Calculations with LDA (VWN), carried out in FLEUR, give the densities of states near the Fermi level of the 9 crystals that contain carbon listed below. All calculations start from structures relaxed earlier with r2SCAN. The mean atomic mass follows from the chemical formula alone and is not a result of the calculations.

| crystal | structure | DOS within 0.2 eV of the Fermi level (states/eV per atom) | mean atomic mass (u) |
|---|---|---|---|
| Zr6CN3 | R3 | 0.62 | 60 |
| TiNb2SiC4 | P3m1 | 0.49 | 39 |
| HfNb2VC4 | R3m | 0.42 | 58 |
| NbW2CN2 | Amm2 | 0.34 | 83 |
| Ta2Nb4C3 | P-3m1 | 0.33 | 86 |
| Ta2Nb2CN3 | Cm | 0.33 | 75 |
| Hf2Ta3C5 | C2/m | 0.27 | 96 |
| Hf2NbC3 | I4/mmm | 0.25 | 81 |
| Si2GeC | P3m1 | 0.22 | 35 |

At one end of the range lies Zr6CN3, with a density of states near the Fermi level of 0.62 states/eV per atom. At the other lies Si2GeC, with 0.22 states/eV per atom. No clear relation between density of states near the Fermi level and mean atomic mass appears in this table.

Calculations of this kind do not show whether all of these crystals can be made, and some of them exist only on paper.